### Crystals of space group P3m1: longitudinal speed of sound, effective electron mass, basal-plane thermal expansion coefficient at 300 K and entropy at 298 K

Listed here are 10 crystals of space group P3m1 together with their longitudinal speed of sound, effective electron mass, basal-plane thermal expansion coefficient at 300 K and entropy at 298 K, each value having been calculated at the PBEsol level in VASP.

| crystal | longitudinal speed of sound (km/s) | electron mass (mₑ) | basal-plane thermal expansion coefficient at 300 K (×10⁻⁶/K) | entropy at 298 K (J/(K·mol of atoms)) |
|---|---|---|---|---|
| InB2N3 | 8.11 | 0.284 | 10.6 | 11.3 |
| ScGaInN3 | 7.16 | 0.370 | 10.6 | 20.4 |
| Mg2TeS | 4.44 | 0.227 | 8.3 | 33.0 |
| YScN2 | 6.87 | 0.682 | 7.6 | 18.6 |
| Al2BP3 | 8.28 | 0.346 | 5.0 | 18.8 |
| AlBP2 | 8.81 | 0.411 | 4.2 | 16.9 |
| AlBSbP | 6.42 | 0.265 | 4.0 | 21.7 |
| GaAlP2 | 6.78 | 0.277 | 3.7 | 24.0 |
| InAlSb2 | 3.99 | 0.042 | 3.6 | 39.1 |
| MgHgS2 | 4.00 | 0.110 | 3.1 | 35.1 |

The extremes of the effective electron mass in this set are YScN2, at 0.682 mₑ, and InAlSb2, at 0.042 mₑ, the former being the largest and the latter the smallest. A larger effective electron mass is usually accompanied by a lower entropy at 298 K in this table. An exception is ScGaInN3 compared with InB2N3. Its effective electron mass is larger: 0.370 mₑ versus 0.284 mₑ. Its entropy at 298 K is higher: 20.4 J/(K·mol of atoms) versus 11.3 J/(K·mol of atoms).